The following table summarises band gap, electron affinity and ionisation energy for 11 films with (0001) faces. The values were computed in GPAW at the WC level. All calculations were performed on structures relaxed with PBE.

\begin{tabular}{lrrrrr}
\hline
crystal & crystal structure & film & band gap (eV) & electron affinity (eV) & ionisation energy (eV) \\
\hline
CsRb2Bi(0001) & – & 12 Å, Cs at the surface & 0.149 & 1.78 & 1.9 \\
Rb2KBi(0001) & – & 12 Å, K at the surface & 0.166 & 2.23 & 2.4 \\
Tl6TeO6(0001) & R-3 & 11.2 Å & 1.699 & 2.59 & 4.3 \\
AlGaO3(0001) & R-3 & 4.5 Å & 2.734 & 3.27 & 6.0 \\
SrCd2P2(0001) & P-3m1 & 7.3 Å & 0.631 & 3.65 & 4.3 \\
Si(0001) & P6\_3/mmc & 15.9 Å, H-capped & 0.565 & 3.91 & 4.5 \\
Si3N4(0001) & P6\_3/m & 5.9 Å & 2.257 & 3.93 & 6.2 \\
Si5S2O8(0001) & – & 9 Å, S at the surface & 2.849 & 4.27 & 7.1 \\
Rh2O3(0001) & R-3c & 9.3 Å & 0.409 & 4.58 & 5.0 \\
Ge3N4(0001) & P6\_3/m & 4.7 Å & 0.394 & 5.77 & 6.2 \\
SnO2(0001) & P3\_221 & 10.6 Å & 1.723 & 5.79 & 7.5 \\
\hline
\end{tabular}

The ionisation energy and the electron affinity tend to rise together, with a higher ionisation energy usually accompanied by a larger electron affinity. One departure from this is found for AlGaO3(0001) compared with Si(0001). The ionisation energy is higher for AlGaO3(0001) (6.0 eV against 4.5 eV), but the electron affinity is smaller (3.27 eV against 3.91 eV).